Below are 16 films with (010) faces that contain oxygen. For each one, CP2K calculations at the PBE level give the minimum direct gap, ionisation energy and electron affinity shown. The crystal structures were relaxed with PBEsol before these calculations.

```
crystal         crystal structure                   film  minimum direct gap (eV)  ionisation energy (eV)  electron affinity (eV)
HfSnO4(010)                P2_1/c                  9.6 Å                     2.49                   7.817                    5.33
LuTaO4(010)                  P2/c                 16.2 Å                     4.25                   7.733                    3.60
SnSiO4(010)                  Cmmm                  6.4 Å                     1.71                   7.469                    5.76
ZrGeO4(010)                  Cmmm                 13.4 Å                     1.14                   7.432                    6.31
GeSnO4(010)                     –  7 Å, O at the surface                     1.10                   7.349                    6.32
TiO2(010)                    Pbcn                  5.5 Å                     2.79                   7.328                    4.59
YNbO4(010)                   C2/c                 16.4 Å                     3.38                   7.050                    3.72
V2CdO6(010)                  C2/m                  7.1 Å                     2.34                   6.991                    4.71
Ag2O3(010)                   Fdd2                  6.4 Å                     0.28                   6.893                    6.75
CaSc2ZrO6(010)             P2_1/c                 10.3 Å                     3.14                   6.568                    3.46
Au2O3(010)                   Fdd2                 12.8 Å                     0.29                   6.544                    6.31
Ge2N2O(010)                Cmc2_1                  8.7 Å                     1.86                   6.531                    4.67
Cd2SnO4(010)                 Pbam                 10.0 Å                     0.69                   5.920                    5.23
SrTaNO2(010)               Pmc2_1                 23.0 Å                     1.43                   5.578                    4.15
AlInCu2O4(010)               C2/m                  4.6 Å                     0.39                   4.608                    4.25
BaSr4O5(010)                 Immm                  7.8 Å                     2.34                   3.285                    1.11
```

LuTaO4(010) has the largest minimum direct gap in the table, 4.25 eV, and Ag2O3(010) has the smallest, 0.28 eV. You can see a tendency for the minimum direct gap to be smaller where the electron affinity is larger. The tendency breaks for HfSnO4(010) and SrTaNO2(010). With 5.33 eV against 4.15 eV, the electron affinity of HfSnO4(010) is larger, yet its minimum direct gap (2.49 eV) is larger than that of SrTaNO2(010) (1.43 eV). The electron affinity is 5.33 eV for HfSnO4(010) and 5.23 eV for Cd2SnO4(010), almost equal. The minimum direct gap, however, is 2.49 eV for HfSnO4(010) and 0.69 eV for Cd2SnO4(010).